## Computed band gap, mean nearest-neighbour distance and surface energy, films with (11-20) faces

Below are band gap, mean nearest-neighbour distance and surface energy for 12 films with (11-20) faces. All values come from PBE calculations run in GPAW.

| crystal | crystal structure | film | band gap (eV) | mean nearest-neighbour distance (Å) | surface energy (J/m²) |
|---|---|---|---|---|---|
| K4ZnP2(11-20) | R-3m | 11.3 Å | 0.56 | 2.78 | 0.289 |
| Li2Ag(11-20) | R3m | 5.9 Å | 0.00 | 2.64 | 0.522 |
| AlGa2Sb2As(11-20) | P3m1 | 8.6 Å | 0.85 | 2.58 | 0.462 |
| CdSnS3(11-20) | R-3 | 13.2 Å | 0.87 | 2.50 | 0.312 |
| ZnCdSe2(11-20) | R3m | 8.4 Å | 1.55 | 2.49 | 0.246 |
| AlGa2As3(11-20) | P3m1 | 6.1 Å | 0.36 | 2.48 | 0.653 |
| CrCuAsBr(11-20) | R3m | 7.4 Å | 0.33 | 2.40 | 0.071 |
| CoSi2(11-20) | CdI2 type | 7.0 Å | 0.00 | 2.27 | 1.381 |
| WMoC(11-20) | R3m | 4.5 Å | 0.00 | 2.02 | 3.188 |
| SiPbC2(11-20) | P3m1 | 8.6 Å | 0.00 | 2.01 | 0.935 |
| SiGeC(11-20) | P3m1 | 8.3 Å | 0.00 | 1.94 | 0.736 |
| B2PN(11-20) | R3m | 5.8 Å | 1.17 | 1.58 | -0.137 |

Crystals that contain silicon, 3 in number, average 0.00 eV in band gap, compared with 0.63 eV for the rest. Crystals with higher surface energies mostly have smaller band gaps. Compare AlGa2Sb2As(11-20) and CrCuAsBr(11-20). With 0.462 J/m², the surface energy of AlGa2Sb2As(11-20) is higher than the 0.071 J/m² of CrCuAsBr(11-20), yet its band gap, 0.85 eV, is larger than 0.33 eV.